**Computed minimum direct gap, mean nearest-neighbour distance and surface energy for films that contain tantalum**

Here we collect minimum direct gap, mean nearest-neighbour distance and surface energy of 6 films that contain tantalum, each value calculated with PBE using SIESTA 5.4.2.

| crystal | crystal structure | film | minimum direct gap (eV) | mean nearest-neighbour distance (Å) | surface energy (J/m²) |
|---|---|---|---|---|---|
| Ta2O5(010) | Pmmn | 13.0 Å | 2.061 | 1.9223 | 0.68 |
| Ba2LaTaO6(010) | C2/m | 9.1 Å | 2.273 | 2.1707 | 1.20 |
| BaTa2O6(100) | Pbam | 6.1 Å | 3.373 | 1.9991 | 0.84 |
| LiTaO3(11-20) | R3c | 10.3 Å | 3.381 | 1.9098 | 1.23 |
| Ta2ZnO6(001) | C2 | 17.5 Å | 3.909 | 1.8841 | 1.19 |
| TaAlO4(001) | C2/m | 12.4 Å | 3.929 | 1.8826 | 0.85 |

TaAlO4(001) has the largest minimum direct gap in the table, at 3.929 eV, and Ta2O5(010) the smallest, at 2.061 eV. The table shows the mean nearest-neighbour distance mostly running against the minimum direct gap: larger minimum direct gap, smaller mean nearest-neighbour distance. Ba2LaTaO6(010) and Ta2O5(010) do not fit the tendency. With the larger minimum direct gap (2.273 eV against 2.061 eV), Ba2LaTaO6(010) still has the larger mean nearest-neighbour distance (2.1707 Å against 1.9223 Å).